This entry holds the maximum gap near the Fermi level, change in volume per atom and distance to the site's neighbours of 10 point defects in crystals that contain oxygen, as calculated with LDA in CP2K.

| crystal | crystal structure | defect | max. gap near the Fermi level (eV) | change in volume (%) | mean distance to neighbours (Å) |
|---|---|---|---|---|---|
| MgZnO2 | Cm | La-doped, cell of 24 atoms | 1.4 | 6.679 | 2.249 |
| YScO3 | R3c | 8.33% Cl | 4.0 | 6.500 | 2.638 |
| AlGaIn2O6 | P-6m2 | 16.7% F | 1.0 | 6.265 | 1.961 |
| Mg2Zn2CdO5 | Cm | 25% Y | 1.1 | 4.972 | 2.121 |
| AlBiO3 | R3c | In-doped, cell of 40 atoms | 2.5 | 4.191 | 2.102 |
| Si3SnO8 | P2/m | Sb-doped, cell of 48 atoms | 2.0 | 4.011 | 2.064 |
| ZnAl4CdO8 | F-43m | 12.5% Ge | 2.4 | 2.531 | 2.038 |
| CaZn3O4 | R3m | 6.25% F | 1.0 | 1.856 | 2.157 |
| ZnAl2O4 | spinel | 12.5% Si | 3.8 | 1.438 | 1.809 |
| LaCO | C2/m | Y-doped, cell of 24 atoms | 2.8 | -2.517 | 2.275 |

The largest distance to the site's neighbours in the table belongs to YScO3 with 8.33% Cl (2.638 Å), the smallest to ZnAl2O4 with 12.5% Si (1.809 Å). Knowing the change in volume per atom of a crystal here says little about its distance to the site's neighbours. Among the 4 crystals that contain aluminium, the mean distance to the site's neighbours is 1.978 Å, compared with 2.251 Å for the remaining ones.